Computed maximum atomic spin moments for crystals of two elements

Calculations with SCAN in VASP 6.6.1 yield the maximum atomic spin moments of the 10 crystals of two elements in the table. Before these calculations, the structures were relaxed with PBEsol. The column of mean atomic mass is derived from the formula rather than calculated.

| crystal | mean atomic mass (u) | max. spin moment of an atom (μB) |
|---|---|---|
| EuH2 (Pnma) | 51.33 | 6.6 |
| FePd3 (Pmmm) | 93.78 | 3.4 |
| FeNi (WC type) | 57.27 | 2.8 |
| FeSe (NiAs type) | 67.41 | 2.5 |
| Be2Fe (P6_3/mmc) | 24.62 | 2.3 |
| Co5Pd (Amm2) | 66.85 | 1.9 |
| Co11Rh (Pmm2) | 62.60 | 1.9 |
| MnCo (P4/mmm) | 56.94 | 1.2 |
| Co2Si (Pnma) | 48.65 | 1.0 |
| NiPd (P4mm) | 82.56 | 1.0 |

The mean maximum atomic spin moment is 1.5 μB for the 4 crystals that contain cobalt and 3.1 μB for all others. No evident pattern links the mean atomic mass to the maximum atomic spin moment among these crystals.